Crystals that contain nickel and their calculated densities of states near the Fermi level

What you see in the table are the densities of states near the Fermi level of 12 crystals that contain nickel, calculated with r2SCAN using VASP 6.6.1. The geometry of each crystal comes from an earlier relaxation with PBEsol. The mean atomic mass is just the formula's atomic masses averaged, so it is not an output of the calculations.

| crystal | mean atomic mass (u) | DOS within 0.2 eV of the Fermi level (states/eV per atom) |
|---|---|---|
| MnCo2Ni4Pd (P-4m2) | 64.2 | 0.807 |
| MnNi2Sb (P6_3/mmc) | 73.5 | 0.379 |
| TiAl3NiPt (Amm2) | 63.8 | 0.472 |
| InNiPdSn (P3m1) | 99.7 | 0.483 |
| Al4NiCu (Cmmm) | 38.4 | 0.331 |
| Ba2NiWSe6 (Fm-3m) | 99.1 | 0.601 |
| Ti3NiSi4 (Pm) | 39.3 | 0.440 |
| GaInNi4Sn2 (Pmmm) | 82.1 | 0.298 |
| Fe3Ni2Pd (C2/m) | 65.2 | 0.694 |
| Al6NiCu2 (P-3m1) | 38.6 | 0.314 |
| In2Ni3S2 (R-3m) | 67.1 | 0.411 |
| NiPt2Si6 (Immm) | 68.6 | 0.241 |

If you look for a relation between the density of states near the Fermi level and the mean atomic mass here, you won't find a clear one. Averaged over the 3 crystals that contain palladium, the density of states near the Fermi level is 0.661 states/eV per atom. Over the remaining crystals it is 0.387 states/eV per atom.